We calculate the degree of spin polarisation near the Fermi level and formation energy of 6 crystals of space group P4mm with r2SCAN, using GPAW 26.7.0, and collect the results in the table below.

| crystal | degree of spin polarisation (%) | formation energy (eV/atom) |
|---|---|---|
| Al5CoNi3Cu | 3 | -0.5682 |
| TiTaCoRu | 48 | -0.4708 |
| Fe5Co2Ni2Pt | 59 | -0.1378 |
| Fe5Ni2Pd2Pt | 59 | -0.1315 |
| FeCoNiPt | 52 | -0.0801 |
| Ti2Ta2Cu5Ag | 9 | 0.0410 |

Across the table, the degree of spin polarisation near the Fermi level does not follow the formation energy in any clear way. Of all crystals listed, Ti2Ta2Cu5Ag shows the highest formation energy, at 0.0410 eV/atom, while Al5CoNi3Cu shows the lowest, at -0.5682 eV/atom.